Computed minimum optical phonon frequency and formation energy for crystals that contain selenium

For 16 crystals that contain selenium, minimum optical phonon frequency and formation energy were calculated with r2SCAN, using the unnamed plane-wave code. The results are tabulated below.

```
crystal	min. optical phonon at Γ (cm⁻¹)	formation energy (eV/atom)
Hg5TeSeS3 (R3m)	13.57	-0.2004
BeCd5Te4Se2 (P3m1)	19.96	-0.5617
Zn3CdTe3Se (P3m1)	28.95	-0.5785
Cd3TeSe2 (P3m1)	27.45	-0.6808
Zn5Te2Se3 (R3m)	32.91	-0.7045
MgSiSe3 (R-3)	106.74	-0.7085
Zn2Cd2SeS3 (P3m1)	33.86	-0.8334
ZnCdSeS (Pmm2)	61.99	-0.8339
ZnBeSe2 (Pmn2_1)	69.06	-0.8730
Mg2SnSe3 (Immm)	63.03	-1.0455
Mg2Zn2CdSe5 (I-4m2)	41.58	-1.0644
BaSe3 (Cmcm)	46.67	-1.1835
Mg3ZnSe4 (Cmmm)	53.74	-1.2147
Mg4TeSe3 (Pm-3m)	63.50	-1.2967
Ba3SeS2 (P-3m1)	62.27	-2.4250
Ca5SeS4 (C2/m)	105.51	-2.4443
```

MgSiSe3 has the highest minimum optical phonon frequency, 106.74 cm⁻¹. Hg5TeSeS3 has the lowest, 13.57 cm⁻¹. Crystals with a higher minimum optical phonon frequency mostly have a lower formation energy.

The tendency does not hold for MgSiSe3 and Mg3ZnSe4. Despite a higher minimum optical phonon frequency (106.74 cm⁻¹ against 53.74 cm⁻¹), MgSiSe3 has a higher formation energy, -0.7085 eV/atom against -1.2147 eV/atom. For the 6 crystals that contain tellurium, the mean minimum optical phonon frequency comes to 31.06 cm⁻¹. The other crystals give 64.45 cm⁻¹. Mg2SnSe3 and Ba3SeS2 have nearly the same minimum optical phonon frequency (63.03 cm⁻¹, 62.27 cm⁻¹) but clearly different formation energy (-1.0455 eV/atom, -2.4250 eV/atom).